**Crystals that contain rhodium: Fermi velocity, volume per atom and net spin moment per atom**

Calculated values of Fermi velocity, volume per atom and net spin moment per atom are reported here for 6 crystals that contain rhodium. All calculations used PBEsol as implemented in the unnamed code.

```
crystal      structure  mean Fermi velocity (×10⁵ m/s)  volume per atom (Å³)  net moment per atom (μB)
CoRh              C2/m                            2.74                 12.17                     1.073
Co2RhMo         P4/mmm                            2.86                 12.09                     0.144
CoRh              R-3m                            3.47                 12.17                     0.901
CoRhIr2           C2/m                            3.97                 13.14                     0.462
MnRhSb    half-Heusler                            4.25                 18.05                     1.075
MnInNiRh          Pmmm                            4.42                 14.21                     1.143
```

The volume per atom ranges from 12.09 Å³ for Co2RhMo to 18.05 Å³ for MnRhSb. Crystals with a larger volume per atom tend to have a higher Fermi velocity as well. Compared with Co2RhMo, CoRh (C2/m) has a larger volume per atom (12.17 Å³ against 12.09 Å³) but a lower Fermi velocity (2.74 ×10⁵ m/s against 2.86 ×10⁵ m/s), contrary to the tendency.